The table below lists the Debye temperature and maximum zone-centre phonon frequency without LO shift of 13 crystals that contain lead, as calculated with PBE in VASP 6.6.1.

```
crystal    structure  elastic Debye temperature (K)  max. phonon at Γ, no LO shift (cm⁻¹)
ZnPb       CsCl type                             73                                  81.7
CdPbTe2         R-3m                            161                                 106.5
CaPbTe2       P4/mmm                            195                                 141.4
PtPb       NiAs type                            167                                 152.1
Pb4TeSeS2       P2/m                            200                                 169.9
PbSnS2          R-3m                            249                                 221.4
CaPbF4        P4/mmm                            298                                 351.8
NbPbAsO6        P312                            348                                 703.8
SrTi2PbO6       Pmm2                            353                                 741.9
ZrHfPb2O6        R3m                            344                                 776.5
Ca2ZrPbO6     P4/mmm                            473                                 782.7
SrTi2PbO6       I4mm                            367                                 792.1
HfAl2PbO6     P4/mmm                            564                                 830.0
```

The extremes of the maximum zone-centre phonon frequency without LO shift in this set are HfAl2PbO6, at 830.0 cm⁻¹, and ZnPb, at 81.7 cm⁻¹, the former being the highest and the latter the lowest. A higher Debye temperature is usually accompanied by a higher maximum zone-centre phonon frequency without LO shift in this table. Not every crystal fits. CaPbTe2 has a higher Debye temperature than PtPb (195 K against 167 K), but a lower maximum zone-centre phonon frequency without LO shift (141.4 cm⁻¹ against 152.1 cm⁻¹). For the 6 crystals that contain oxygen, the maximum zone-centre phonon frequency without LO shift averages 771.2 cm⁻¹. The other crystals have a mean value of 175.0 cm⁻¹.